Minimum optical phonon frequency, shear modulus and effective hole mass of crystals of three elements

Table below has 8 crystals of three elements. Columns: minimum optical phonon frequency, shear modulus and effective hole mass. All values calculated with PBE in VASP.

| crystal | min. optical phonon at Γ (cm⁻¹) | shear modulus (GPa) | hole mass (mₑ) |
|---|---|---|---|
| CuAgCl2 (R3m) | 21.72 | 6 | 0.8 |
| MgCd4Se5 (R3m) | 24.06 | 15 | 0.2 |
| Cd2SeS (P-4m2) | 46.52 | 16 | 0.2 |
| Zr3GeO8 (Immm) | 57.94 | 92 | 1.9 |
| SrPbF4 (R-3m) | 63.91 | 27 | 5.4 |
| HfSnO4 (Cmmm) | 117.16 | 94 | 1.8 |
| RuAsP (Pmn2_1) | 129.25 | 120 | 0.3 |
| CaMgGe (half-Heusler) | 200.98 | 29 | 1.0 |

Shear modulus and minimum optical phonon frequency tend to rise together here. There are exceptions. HfSnO4 is an exception with respect to CaMgGe. Its shear modulus is higher (94 GPa against 29 GPa), but its minimum optical phonon frequency is lower (117.16 cm⁻¹ against 200.98 cm⁻¹). Largest value of minimum optical phonon frequency is for CaMgGe (200.98 cm⁻¹). Smallest is for CuAgCl2 (21.72 cm⁻¹).